Data set on point defects in crystals that contain oxygen: change in volume per atom, gap between filled and empty levels and distance to the site's neighbours

Listed below are 17 point defects in crystals that contain oxygen and their change in volume per atom, gap between filled and empty levels and distance to the site's neighbours, each computed in VASP 6.6.1 with r2SCAN.

\begin{tabular}{lrrrrr}
\hline
crystal & crystal structure & defect & change in volume (\%) & gap between filled and empty levels (eV) & mean distance to neighbours (Å) \\
\hline
Y2O3 & P-3m1 & 5.56\% N & 0.52 & 1.03 & 2.5947 \\
LiNbO3 & R-3 & Se-doped, cell of 40 atoms & 6.78 & 2.83 & 2.5456 \\
LaCuTeO & P4/nmm & As-doped, cell of 32 atoms & -1.33 & 0.00 & 2.4208 \\
Y2TaNbO8 & C2 & 6.25\% P & 7.16 & 1.09 & 2.4030 \\
ZnIn4CdO8 & F-43m & 12.5\% N & 0.68 & 0.00 & 2.1832 \\
YAlO3 & R32 & Hf-doped, cell of 40 atoms & -1.03 & 0.88 & 2.1386 \\
TiZn2O4 & P4\_322 & Zr-doped, cell of 28 atoms & 2.37 & 2.89 & 2.0926 \\
SiO2 & P1 & F-doped, cell of 24 atoms & -0.18 & 2.56 & 2.0661 \\
LaAlO3 & Imma & 12.5\% Zn & 1.74 & 0.00 & 2.0078 \\
ZrHfO4 & Cmmm & Ti-doped, cell of 24 atoms & -2.45 & 3.17 & 1.9967 \\
FeBO3 & R-3c & Mn-doped, cell of 40 atoms & -0.27 & 0.00 & 1.9918 \\
Si2GeSnO8 & Pm & 12.5\% Al & 0.96 & 0.00 & 1.9057 \\
LuYTa2O8 & C2 & Nb-doped, cell of 24 atoms & 0.00 & 4.17 & 1.8949 \\
HfSnO4 & P-4m2 & V-doped, cell of 24 atoms & -2.23 & 0.89 & 1.8770 \\
Cu2O & Pn-3m & Ni-doped, cell of 24 atoms & -0.64 & 0.47 & 1.8618 \\
Al3GaO6 & Cm & Si-doped, cell of 30 atoms & 0.34 & 0.00 & 1.8307 \\
Zr2HfTiO8 & I-4 & Fe-doped, cell of 48 atoms & -0.29 & 1.41 & 1.7750 \\
\hline
\end{tabular}

The distances to the site's neighbours and gaps between filled and empty levels in the table show no consistent connection. A comparison of Ti-doped ZrHfO4 and Mn-doped FeBO3 shows that a similar distance to the site's neighbours (1.9967 Å, 1.9918 Å) does not imply a similar gap between filled and empty levels (3.17 eV, 0.00 eV).